Crystals of three elements: calculated maximum zone-centre phonon frequency without LO shift and longitudinal speed of sound

The following table gives calculated maximum zone-centre phonon frequency without LO shift and longitudinal speed of sound for 9 crystals of three elements. The calculations used MACE-MPA-0 and were carried out in MACE.

<table>
<tr><th>crystal</th><th>max. phonon at Γ, no LO shift (cm⁻¹)</th><th>longitudinal speed of sound (km/s)</th></tr>
<tr><td>Hf2SiN4 (Imma)</td><td>765</td><td>6.087</td></tr>
<tr><td>MnMoN (I-4m2)</td><td>586</td><td>5.920</td></tr>
<tr><td>Ti2MoN3 (P-3m1)</td><td>494</td><td>7.703</td></tr>
<tr><td>Al6Cu2Ru (I4/mmm)</td><td>314</td><td>5.879</td></tr>
<tr><td>NiRuGe2 (Pmc2_1)</td><td>246</td><td>5.122</td></tr>
<tr><td>HfRu2Ge (P4/mmm)</td><td>229</td><td>5.361</td></tr>
<tr><td>Sn3PbS4 (R-3m)</td><td>228</td><td>3.866</td></tr>
<tr><td>Ta2VMn (P2/m)</td><td>227</td><td>5.070</td></tr>
<tr><td>CoCuPt2 (Pmmm)</td><td>205</td><td>4.538</td></tr>
</table>

Sorting by maximum zone-centre phonon frequency without LO shift and by longitudinal speed of sound gives broadly similar orders, since crystals with a higher maximum zone-centre phonon frequency without LO shift tend to have a higher longitudinal speed of sound. Hf2SiN4 and Ti2MoN3 go against this tendency. The maximum zone-centre phonon frequency without LO shift of Hf2SiN4 (765 cm⁻¹) is higher than that of Ti2MoN3 (494 cm⁻¹), yet its longitudinal speed of sound (6.087 km/s) is lower than the longitudinal speed of sound of Ti2MoN3 (7.703 km/s). Splitting the table by whether the crystals contain nitrogen gives a mean maximum zone-centre phonon frequency without LO shift of 615 cm⁻¹ for those 3 crystals and 242 cm⁻¹ for the rest. The maximum zone-centre phonon frequency without LO shift spans a range from 205 cm⁻¹ for CoCuPt2 up to 765 cm⁻¹ for Hf2SiN4.